# Data set: formation energy and density of states at the Fermi level of crystals that contain niobium

The data set covers 7 crystals that contain niobium. Their formation energy and density of states at the Fermi level are computed values, from PBEsol calculations run in VASP. Mean atomic mass depends only on the formula, so it is listed as given rather than computed.

| crystal | structure | formation energy (eV/atom) | mean atomic mass (u) | DOS at the Fermi level (states/eV per atom) |
|---|---|---|---|---|
| MgSc2NbO6 | R32 | −2.913 | 30 | 0.41 |
| CaSc2NbO6 | R32 | −3.008 | 32 | 0.48 |
| SrSc2NbO6 | R32 | −2.983 | 37 | 0.57 |
| BaSc2NbO6 | R32 | −2.927 | 42 | 0.63 |
| Sc2NbPbO6 | R32 | −2.564 | 49 | 0.59 |
| NbSnC2 | P-4m2 | 0.595 | 59 | 0.52 |
| Ta2NbN3 | P-62m | −1.372 | 83 | 0.12 |

Within this table, density of states at the Fermi level and formation energy show no clear relationship. The series MgSc2NbO6 0.41 states/eV per atom, CaSc2NbO6 0.48 states/eV per atom, SrSc2NbO6 0.57 states/eV per atom, BaSc2NbO6 0.63 states/eV per atom replaces one element by the next member of its group each time, and the density of states at the Fermi level increases throughout. BaSc2NbO6 has the highest density of states at the Fermi level of all entries, at 0.63 states/eV per atom. At the other end is Ta2NbN3, with 0.12 states/eV per atom.